Results for point defects in crystals that contain platinum, change in volume per atom and distance to the site's neighbours

All 7 point defects in crystals that contain platinum in the table were run through VASP with PBE+D3(BJ) to obtain their change in volume per atom and distance to the site's neighbours.

| crystal | crystal structure | defect | change in volume (%) | mean distance to neighbours (Å) |
|---|---|---|---|---|
| PtSnSeS3 | P3m1 | Bi-doped, −0.8% biaxial strain in the (0001) plane, cell of 24 atoms | 2.25 | 3.0627 |
| PtSnSe3S | P3m1 | Bi-doped, cell of 24 atoms | 2.05 | 2.9473 |
| HfPtSe3S | P3m1 | I-doped, cell of 24 atoms | 1.33 | 2.6987 |
| PtSeS | C2/m | 25% Sb | 7.67 | 2.6575 |
| Pt4TeSe5S2 | Cm | 25% As | -0.92 | 2.5361 |
| TaPtSeS3 | P3m1 | Cl-doped, cell of 24 atoms | 0.50 | 2.5216 |
| PtSn2Se2S4 | P3m1 | As-doped, cell of 36 atoms | -1.22 | 2.4793 |

PtSeS with 25% Sb has the largest change in volume per atom of the set, 7.67 %, while the smallest change in volume per atom is that of As-doped PtSn2Se2S4, -1.22 %. As a rule, though with exceptions, the distance to the site's neighbours is larger in crystals whose change in volume per atom is larger. Not every pair follows the tendency. The change in volume per atom of PtSeS with 25% Sb is larger than that of Bi-doped PtSnSe3S (7.67 % versus 2.05 %), while its distance to the site's neighbours of 2.6575 Å is smaller than the 2.9473 Å of Bi-doped PtSnSe3S.